Listed: 18 lead-doped crystals, with their maximum gap near the Fermi level, change in volume per atom and distance to the site's neighbours from PBEsol calculations in VASP.

| crystal | crystal structure | defect | max. gap near the Fermi level (eV) | change in volume (%) | mean distance to neighbours (Å) |
|---|---|---|---|---|---|
| KI | rock salt | Pb-doped, cell of 32 atoms | 3.5 | −0.33 | 3.4644 |
| Ba2TaBiO6 | R-3 | Pb-doped, cell of 40 atoms | 1.4 | −0.28 | 2.3248 |
| SrZrO3 | Pnma | Pb-doped, cell of 40 atoms | 3.4 | 0.20 | 2.7573 |
| Ba2SiO4 | Pnma | Pb-doped, cell of 28 atoms | 4.0 | 0.42 | 2.3708 |
| Y2Sc2InN5 | R3m | Pb-doped, cell of 40 atoms | 0.4 | 0.47 | 2.3463 |
| CdSiP2 | I-42d | Pb-doped, cell of 40 atoms | 0.6 | 1.50 | 2.7791 |
| BeCdGe2P4 | I-4 | Pb-doped, cell of 40 atoms | 0.7 | 1.64 | 2.5960 |
| In2O3 | R-3c | Pb-doped, cell of 30 atoms | 0.5 | 1.86 | 2.2949 |
| Zn2Cd3Te5 | R3m | Pb-doped, cell of 30 atoms | 0.6 | 2.00 | 3.0425 |
| Li3Sb | P6_3/mmc | Pb-doped, cell of 24 atoms | 0.5 | 2.02 | 3.1124 |
| CdGeP2 | I-42d | Pb-doped, cell of 32 atoms | 0.6 | 2.31 | 2.5752 |
| Al3GaAs2P2 | Pm | Pb-doped, cell of 32 atoms | 0.5 | 2.58 | 2.7027 |
| Al3Ga2As5 | R3m | Pb-doped, cell of 30 atoms | 0.5 | 2.86 | 2.7509 |
| AlGa4AsP4 | R3m | Pb-doped, cell of 30 atoms | 0.7 | 2.95 | 2.6613 |
| NaLiNb2O6 | R3 | Pb-doped, cell of 40 atoms | 2.0 | 4.34 | 2.5418 |
| MgAl2C2 | P-3m1 | Pb-doped, cell of 30 atoms | 1.0 | 5.14 | 2.3939 |
| Al2O3 | C2/m | Pb-doped, cell of 30 atoms | 2.7 | 6.04 | 2.2824 |
| LiH | I4/mmm | Pb-doped, −1% biaxial strain in the (001) plane, cell of 54 atoms | 0.6 | 6.24 | 2.3127 |

- Change in volume per atom and maximum gap near the Fermi level appear unrelated in these data.
- The 6 crystals that contain oxygen have a mean maximum gap near the Fermi level of 2.3 eV, the others one of 0.8 eV.
- Of all entries, Pb-doped Ba2SiO4 has the largest maximum gap near the Fermi level and Pb-doped Y2Sc2InN5 the smallest: 4.0 eV and 0.4 eV.